Computed distance to the site's neighbours and change in volume per atom for cadmium-doped crystals

We worked through 8 cadmium-doped crystals in VASP, computing the distance to the site's neighbours and change in volume per atom of each with PBE, and the results went into the table below.

| crystal | crystal structure | defect | mean distance to neighbours (Å) | change in volume (%) |
|---|---|---|---|---|
| Al2O3 | R-3 | Cd-doped, cell of 40 atoms | 2.18 | 5.527 |
| Sc2AlGaIn2N6 | Pmm2 | Cd-doped, cell of 24 atoms | 2.38 | 0.547 |
| InP | rock salt | Cd-doped, cell of 32 atoms | 2.80 | -0.193 |
| MgTlH3 | cubic perovskite | Cd-doped, cell of 40 atoms | 2.81 | -1.607 |
| ZnCu2O4 | I4_1/amd | Cd-doped, cell of 28 atoms | 2.18 | 1.386 |
| In6Sb5As | P-4m2 | Cd-doped, cell of 24 atoms | 2.84 | -0.222 |
| GaInAs2 | P-4m2 | Cd-doped, cell of 32 atoms | 2.66 | 1.119 |
| InTl | R-3m | Cd-doped, cell of 32 atoms | 3.42 | -0.941 |

There was a rough trend the other way round: a larger distance to the site's neighbours tended to come with a smaller change in volume per atom. Cd-doped In6Sb5As and Cd-doped MgTlH3 were among the cases that broke the trend. With 2.84 Å, Cd-doped In6Sb5As had a distance to the site's neighbours that was larger than the 2.81 Å of Cd-doped MgTlH3, and still its change in volume per atom of -0.222 % was larger than the -1.607 % of Cd-doped MgTlH3. Among the 5 crystals that contain indium, the average distance to the site's neighbours was 2.82 Å, against 2.39 Å among all the others.